# Calculated mean nearest-neighbour distance, formation energy, density of states near the Fermi level and density for crystals of space group P3m1 that contain tin

Below you will find mean nearest-neighbour distance, formation energy, density of states near the Fermi level and density of 16 crystals of space group P3m1 that contain tin. The numbers come from PBEsol calculations run in VASP.

```
crystal     mean nearest-neighbour distance (Å)  formation energy (eV/atom)  DOS within 0.2 eV of the Fermi level (states/eV per atom)  density (g/cm³)
Si3Ge4Sn                                   2.42                      0.0671                                                      0.047            4.475
SiGe2Sn                                    2.47                      0.0988                                                      0.062            4.895
Cd2Sn2TeS3                                 2.66                     −0.3565                                                      0.067            4.918
SiGe5Sn2                                   2.51                      0.0768                                                      0.124            5.176
SiSn3                                      2.66                      0.1147                                                      0.099            5.191
GeSn4C                                     2.49                      0.7305                                                      0.391            5.839
Si3SnPbC3                                  2.03                      0.4153                                                      0.246            5.867
SiSn2Pb                                    2.67                      0.2260                                                      0.182            6.119
Ge4SnPb                                    2.57                      0.1475                                                      0.128            6.174
TiSn2C3                                    1.96                      1.0614                                                      0.511            6.228
Ge3SnPb4                                   2.71                      0.2933                                                      0.307            7.343
VSnPbC                                     2.21                      0.7769                                                      0.770            7.990
NiCuSn                                     2.51                      0.1105                                                      0.559            8.207
CuAgSnBi                                   2.69                      0.0301                                                      0.393            9.537
NiAg2Sn                                    2.65                      0.1346                                                      0.388            9.637
Ta4SnPbC4                                  2.17                      0.1984                                                      0.235           11.103
```

Of all the crystals listed, VSnPbC has the highest density of states near the Fermi level (0.770 states/eV per atom) and Si3Ge4Sn the lowest (0.047 states/eV per atom). Sorting by density mostly sorts by density of states near the Fermi level as well: crystals with a higher density generally show a higher density of states near the Fermi level. Ta4SnPbC4 goes against this: its density is higher than that of TiSn2C3 (11.103 g/cm³ against 6.228 g/cm³), yet its density of states near the Fermi level is lower (0.235 states/eV per atom against 0.511 states/eV per atom). The same kind of exception shows up for Ge4SnPb and GeSn4C. Although Ge4SnPb has the higher density of the two (6.174 g/cm³ vs. 5.839 g/cm³), its density of states near the Fermi level of 0.128 states/eV per atom is lower than the 0.391 states/eV per atom of GeSn4C. Crystals that contain silicon (6 of them) average 0.127 states/eV per atom in density of states near the Fermi level, compared with 0.375 states/eV per atom for the remainder.

Keep in mind that these calculations cannot show whether all of these crystals can be made. Some of them exist only on paper.